How crystals of space group P4/mmm compare in maximum instantaneous d-shell moment, Sommerfeld coefficient and maximum lasting d-shell moment

For 12 crystals of space group P4/mmm, we calculated the maximum instantaneous d-shell moment, Sommerfeld coefficient and maximum lasting d-shell moment. The calculations used PBEsol+DMFT and were carried out in w2dynamics. The atomic positions and cells come from an earlier relaxation with r2SCAN. The calculations assume a paramagnet at 600 K.

```
crystal    max. instantaneous moment of a d shell (μB)  Sommerfeld coefficient γ (mJ/(K²·mol of atoms))  max. lasting moment of a d shell (μB)
Ca2Co2O5                                         2.323                                             15.8                                  1.981
Ba2TiRuO6                                        1.776                                              2.3                                  0.996
Ru2WMo                                           1.769                                              2.9                                  0.145
NbAl3Mo4                                         1.765                                              1.5                                  0.108
TiAl                                             1.660                                              2.9                                  0.309
HfTi2NbN4                                        1.596                                              1.1                                  0.098
ZrTi2NbN4                                        1.595                                              1.1                                  0.105
FeSi2                                            1.573                                              0.8                                  0.199
CoCuSn4                                          1.355                                              1.2                                  0.176
GaNi5As                                          1.000                                              0.5                                  0.049
In4NiPd                                          0.948                                              1.1                                  0.040
TaAl3Ni2                                         0.926                                              0.9                                  0.030
```

The maximum lasting d-shell moment is largest for Ca2Co2O5 (1.981 μB) and smallest for TaAl3Ni2 (0.030 μB). The maximum instantaneous d-shell moment and the maximum lasting d-shell moment mostly move together. A larger maximum instantaneous d-shell moment usually comes with a larger maximum lasting d-shell moment. NbAl3Mo4 and FeSi2 go against this tendency. NbAl3Mo4 has the larger maximum instantaneous d-shell moment, 1.765 μB against 1.573 μB. Yet its maximum lasting d-shell moment is smaller, 0.108 μB against 0.199 μB. A similar maximum instantaneous d-shell moment does not guarantee a similar maximum lasting d-shell moment. Ba2TiRuO6 and NbAl3Mo4 show this, with maximum instantaneous d-shell moment values of 1.776 μB and 1.765 μB but maximum lasting d-shell moment values of 0.996 μB and 0.108 μB.